### Values of Debye temperature and volume per atom for crystals of space group Cm

Below are 8 crystals of space group Cm with their Debye temperature and volume per atom. All values were calculated with SevenNet-0 using SevenNet.

| crystal | elastic Debye temperature (K) | volume per atom (Å³) |
|---|---|---|
| Ge11Sn | 161.01 | 24.80 |
| In6Sb2AsP3 | 181.86 | 30.17 |
| AlGa5Sb5P | 206.86 | 28.44 |
| Al4In4P7N | 326.09 | 22.04 |
| Nb3SbO10 | 341.97 | 14.83 |
| Sc2In4O9 | 374.96 | 12.36 |
| YAlInN3 | 420.23 | 14.76 |
| TaNb2C3 | 447.56 | 11.35 |

The volume per atom and the Debye temperature mostly move in opposite directions, so a larger volume per atom usually means a lower Debye temperature. In6Sb2AsP3 doesn't follow this tendency: its volume per atom is larger than that of Ge11Sn (30.17 Å³ against 24.80 Å³), yet its Debye temperature is higher (181.86 K against 161.01 K).